Calculated with HSE06@PBE in GPAW, the electron affinity, ionisation energy and minimum direct gap of 14 films that contain indium are set out below. The geometries were taken from an earlier relaxation with PBE.

| crystal | crystal structure | film | electron affinity (eV) | ionisation energy (eV) | minimum direct gap (eV) |
|---|---|---|---|---|---|
| Al3InO6(100) | – | 12 Å, In at the surface | 3.1 | 7.743 | 4.638 |
| Al5InN6(10-10) | P31m | 14.4 Å | 3.3 | 6.907 | 3.656 |
| InHO2(100) | Pmn2_1 | 6.7 Å | 4.9 | 8.054 | 3.180 |
| In2Se3(110) | Imm2 | 3.9 Å | 3.9 | 6.369 | 2.577 |
| AlGa2InP4(010) | Cm | 9.9 Å | 3.7 | 5.876 | 2.433 |
| In2O3(10-11) | R-3c | 4.6 Å | 4.8 | 7.155 | 2.373 |
| Al2InN3(11-20) | P3m1 | 9.8 Å | 3.9 | 6.022 | 2.157 |
| InAlN2(11-20) | R3m | 8.3 Å | 4.2 | 5.934 | 1.800 |
| Li2Zn3InN3(110) | – | 10 Å, In at the surface | 3.2 | 4.938 | 1.744 |
| GaInN2(010) | Pmc2_1 | 5.9 Å | 4.3 | 5.999 | 1.736 |
| Al2InSb3(11-20) | P3m1 | 9.0 Å | 3.7 | 5.081 | 1.716 |
| AlIn2As3(100) | I-4m2 | 8.5 Å | 3.8 | 5.347 | 1.565 |
| InAlSb2(11-20) | R3m | 9.1 Å | 3.7 | 5.003 | 1.489 |
| Al2InSbP2(010) | – | 12 Å, Sb at the surface | 3.9 | 4.793 | 1.444 |

Of the crystals listed, Al3InO6(100) has the largest minimum direct gap (4.638 eV) and Al2InSbP2(010) the smallest minimum direct gap (1.444 eV). The ionisation energies and minimum direct gaps broadly rise together: crystals with a higher ionisation energy mostly show a larger minimum direct gap.

The tendency does not hold for AlIn2As3(100) and Li2Zn3InN3(110). Here the crystal with the higher ionisation energy, AlIn2As3(100) (5.347 eV against 4.938 eV), has the smaller minimum direct gap (1.565 eV against 1.744 eV). In2O3(10-11) and In2Se3(110) likewise break the trend. The ionisation energy of In2O3(10-11) is higher, at 7.155 eV compared with 6.369 eV, whereas its minimum direct gap is smaller: 2.373 eV against 2.577 eV for In2Se3(110). The 3 crystals that contain oxygen have a mean minimum direct gap of 3.397 eV, against 2.029 eV for the rest.